Listed below are the mean nearest-neighbour distance and surface energy of 11 films that contain nitrogen. All values are calculated, with PBEsol as the method and Quantum ESPRESSO as the program.

```json
[
  {"crystal": "YSc2InN4(100)", "crystal structure": "I-4m2", "film": "6.9 Å", "mean nearest-neighbour distance (Å)": 2.215, "surface energy (J/m²)": 1.1},
  {"crystal": "HfN(10-10)", "crystal structure": "NiAs type", "film": "8.1 Å", "mean nearest-neighbour distance (Å)": 2.199, "surface energy (J/m²)": 2.4},
  {"crystal": "Sc2InN3(10-10)", "crystal structure": "P-3m1", "film": "11.2 Å", "mean nearest-neighbour distance (Å)": 2.118, "surface energy (J/m²)": 2.9},
  {"crystal": "ZrTiN2(110)", "crystal structure": "P4/mmm", "film": "4.4 Å", "mean nearest-neighbour distance (Å)": 2.107, "surface energy (J/m²)": 1.5},
  {"crystal": "HfTiN2(11-20)", "crystal structure": "P-6m2", "film": "7.6 Å", "mean nearest-neighbour distance (Å)": 2.064, "surface energy (J/m²)": 2.9},
  {"crystal": "Ti2CN(100)", "crystal structure": "Pmmn", "film": "4.5 Å", "mean nearest-neighbour distance (Å)": 2.062, "surface energy (J/m²)": 3.7},
  {"crystal": "YAl2InN4(11-20)", "crystal structure": "R3m", "film": "7.8 Å", "mean nearest-neighbour distance (Å)": 2.043, "surface energy (J/m²)": 1.8},
  {"crystal": "TiMoN(110)", "crystal structure": "Imma", "film": "4.5 Å", "mean nearest-neighbour distance (Å)": 1.952, "surface energy (J/m²)": 3.0},
  {"crystal": "MgGeN2(010)", "crystal structure": "Pna2_1", "film": "13.3 Å", "mean nearest-neighbour distance (Å)": 1.888, "surface energy (J/m²)": 1.8},
  {"crystal": "Al5GaN6(10-10)", "crystal structure": "P31m", "film": "4.7 Å", "mean nearest-neighbour distance (Å)": 1.831, "surface energy (J/m²)": 2.5},
  {"crystal": "AlBPN(010)", "crystal structure": "Cm", "film": "7.7 Å", "mean nearest-neighbour distance (Å)": 1.737, "surface energy (J/m²)": 0.8}
]
```

The values of surface energy are bounded by those of Ti2CN(100) and AlBPN(010), at 3.7 J/m² and 0.8 J/m² respectively. The data do not show any evident connection between the surface energy and the mean nearest-neighbour distance. The 4 crystals that contain titanium have a mean surface energy of 2.8 J/m², compared with 1.9 J/m² for the others.